## Debye temperature, elastic constant C12 and elastic constant C44 for crystals of space group P6/mmm

The data set covers 11 crystals of space group P6/mmm. Their Debye temperature, elastic constant C12 and elastic constant C44 are computed values, from SevenNet-0 calculations run in SevenNet 0.13.0.

| crystal | elastic Debye temperature (K) | C12 (GPa) | C44 (GPa) |
|---|---|---|---|
| Mn3ZnGe2 | 295.08 | 43.1 | 52 |
| YbPd5 | 252.05 | 90.9 | 37 |
| MgB2 | 815.08 | 127.3 | 36 |
| NbFe6Si6 | 434.01 | 168.6 | 36 |
| ThCu2H2 | 267.21 | 98.2 | 30 |
| FeB2 | 260.65 | 344.7 | 27 |
| TaCo6Ge6 | 299.59 | 133.3 | 24 |
| ThNi2H2 | 258.09 | 163.5 | 19 |
| ThCo2H2 | 224.55 | 121.2 | 18 |
| RbSrAu10 | 136.83 | 56.4 | 15 |
| LiGa2 | 184.70 | 45.9 | 7 |

On the whole, elastic constant C44 and Debye temperature rise together: where the elastic constant C44 is higher, the Debye temperature tends to be higher as well. YbPd5 and TaCo6Ge6 go against this tendency. The elastic constant C44 of YbPd5 is higher (37 GPa compared with 24 GPa), but its Debye temperature, at 252.05 K, is lower than the 299.59 K of TaCo6Ge6. The values of Debye temperature span from 136.83 K (RbSrAu10) up to 815.08 K (MgB2).